This section collects maximum shift of a host atom, outward shift of the neighbours and maximum gap near the Fermi level for 7 point defects in crystals that contain zinc. All values are my own PBE results from VASP.

```
crystal  crystal structure                                                                 defect  max. shift of a host atom (Å)  mean outward shift of neighbours (Å)  max. gap near the Fermi level (eV)
ZnSe           zinc blende                                           Se vacancy, cell of 31 atoms                            0.8                                −0.114                               1.537
ZnTe                 I-4m2  Te vacancy, −1.2% biaxial strain in the (001) plane, cell of 31 atoms                            1.1                                −0.093                               1.469
LaZnPO              P4/nmm  Zn vacancy, −2.4% biaxial strain in the (001) plane, cell of 31 atoms                            0.2                                −0.092                               0.986
Mg3ZnO4               R-3m                             Mg vacancy (site 2 of 2), cell of 31 atoms                            0.1                                 0.113                               3.094
ZnCdSeS               P3m1                            Se vacancy (next to 4 Zn), cell of 35 atoms                            0.9                                −0.043                               0.899
MgZn7O8                 Pm                              O vacancy (site 3 of 8), cell of 31 atoms                            0.2                                −0.185                               1.636
Zn3CdS4              P-43m                                    Cd-on-Zn antisite, cell of 32 atoms                            0.2                                 0.162                               1.647
```

- At the top end of maximum shift of a host atom is the Te vacancy in ZnTe with 1.1 Å. At the bottom end is the Mg vacancy in Mg3ZnO4 with 0.1 Å.
- As a rule, a larger maximum gap near the Fermi level goes with a smaller maximum shift of a host atom here, with some exceptions.
- The tendency does not hold for the Se vacancy in ZnSe and the Zn vacancy in LaZnPO. Although the Se vacancy in ZnSe has the larger maximum gap near the Fermi level, 1.537 eV compared with 0.986 eV, its maximum shift of a host atom of 0.8 Å is larger than the 0.2 Å of the Zn vacancy in LaZnPO.
- Taking only the 3 crystals that contain oxygen, the mean maximum shift of a host atom is 0.2 Å, compared with 0.8 Å for all other entries.